## A table of maximum atomic spin moment and volume per atom for crystals of space group R-3

The maximum atomic spin moment and volume per atom shown for these 8 crystals of space group R-3 are calculated values, obtained with PBE in Quantum ESPRESSO 7.5. One column stands apart: the mean atomic mass follows from the composition, not from the calculations.

```
crystal,mean atomic mass (u),max. spin moment of an atom (μB),volume per atom (Å³)
ScFeO3,29.76,3.69,11.1
VMnO3,30.78,3.70,10.3
MnCoO3,32.37,2.44,9.6
Ca2LaFeO6,37.09,2.33,13.5
FeCo3S8,40.76,0.84,13.7
InFeO3,43.73,3.68,11.7
Sr2LaFeO6,46.60,2.35,14.3
Co2Te3,100.13,1.04,21.1
```

A larger volume per atom generally goes with a higher mean atomic mass here, although individual crystals may not follow it. The rule does not hold for every pair. ScFeO3 has a larger volume per atom than MnCoO3 (11.1 Å³ against 9.6 Å³), yet a lower mean atomic mass (29.76 u against 32.37 u). At the top stands Co2Te3, whose volume per atom of 21.1 Å³ is the largest in the table. At the other end lies MnCoO3, at 9.6 Å³.